Below are minimum direct gaps for 10 crystals that contain gallium, as obtained from calculations with WC in FLEUR MaX-R8.1. Prior to these calculations, all structures had been relaxed with r2SCAN. Unlike the other columns, the mean atomic mass does not come from the calculations but from the formula.

| crystal | structure | mean atomic mass (u) | minimum direct gap (eV) |
|---|---|---|---|
| Al3GaSb2As2 | Pm | 68.0 | 0.27 |
| GaAgTe2 | I-42d | 108.2 | 0.21 |
| AlGa5N6 | R3 | 38.3 | 2.21 |
| Ga3As2P | I-4m2 | 65.0 | 0.76 |
| GaInN2 | R-3m | 53.1 | 0.57 |
| Sc2GaIn2N5 | R3m | 45.9 | 1.74 |
| Ga3Fe | P4_2/mnm | 66.3 | 0.65 |
| GaAlP2 | I-42d | 39.7 | 1.48 |
| Sc2GaInN4 | Cmmm | 41.3 | 0.54 |
| GaAs | wurtzite | 72.3 | 0.35 |

Crystals with a higher mean atomic mass tend to have a smaller minimum direct gap. The tendency does not hold for Ga3As2P compared with Sc2GaInN4. With mean atomic mass values of 65.0 u and 41.3 u, their minimum direct gaps are 0.76 eV and 0.54 eV, so the minimum direct gap of Ga3As2P is larger. The largest minimum direct gap in the table belongs to AlGa5N6 (2.21 eV), the smallest to GaAgTe2 (0.21 eV).